# Calculated volume per atom and density of crystals of three elements

Calculated values of the volume per atom and density are presented for 12 crystals of three elements. The calculations were carried out with VASP at the PBE level.

```
crystal	structure	volume per atom (Å³)	density (g/cm³)
Ta2WMo3	Amm2	16.6	13.9
Mn6CuPt5	Pmmm	14.8	12.8
TaGa2Ag	I4/mmm	17.1	10.4
Ni2CuSn	Pm-3m	13.6	9.2
Zr2HfSe6	Immm	23.6	6.5
Sr2Zn5Cd5	P-6m2	22.7	6.5
GeNi2O4	spinel	10.3	5.9
CaZn2Ga2	P4/nmm	19.5	5.3
In5As4P	Cm	29.0	5.2
ZnCd2S3	Imm2	24.0	4.5
Ti4Al7Rh	Pmmm	15.7	4.3
LiAgH3	R3c	9.6	4.1
```

Comparison of the density with the volume per atom reveals no consistent trend across these crystals. Dividing the mean atomic mass, in u, by the volume per atom, in Å³, and multiplying by 1.6605 gives the density in g/cm³.